Listed below are 9 films that contain tin, each with its surface energy and mean nearest-neighbour distance, all calculated with PET-OMAD-S as implemented in UPET.

| crystal | crystal structure | film | surface energy (J/m²) | mean nearest-neighbour distance (Å) |
|---|---|---|---|---|
| Sn3TeSe2(100) | Immm | 8.7 Å | 0.284 | 2.8058 |
| In3Au2Sn(11-20) | R3m | 9.3 Å | 0.639 | 2.8038 |
| CdSnO3(11-20) | R-3 | 5.5 Å | 1.077 | 2.0533 |
| MgCuSn(110) | half-Heusler | 4.4 Å | 0.920 | 2.5821 |
| Cu2AgSn2(100) | C2/m | 3.9 Å | 0.756 | 2.6540 |
| SnSb(100) | Pmna | 12.0 Å | 0.334 | 2.9523 |
| Ca2ZrSnS6(010) | P2_1/c | 14.0 Å | 0.575 | 2.5239 |
| SnPb2Te2Se(10-10) | P-3m1 | 3.8 Å | 0.537 | 2.9018 |
| PdSn4(001) | Ccce | 12.8 Å | 0.759 | 2.6966 |

SnSb(100) stands at the upper end of the range, with a mean nearest-neighbour distance of 2.9523 Å, and CdSnO3(11-20) at the lower end, with 2.0533 Å. A higher surface energy is, for the most part, accompanied by a smaller mean nearest-neighbour distance. PdSn4(001) departs from this tendency. Its surface energy is higher than that of Ca2ZrSnS6(010) (0.759 J/m² against 0.575 J/m²), yet its mean nearest-neighbour distance is larger (2.6966 Å against 2.5239 Å).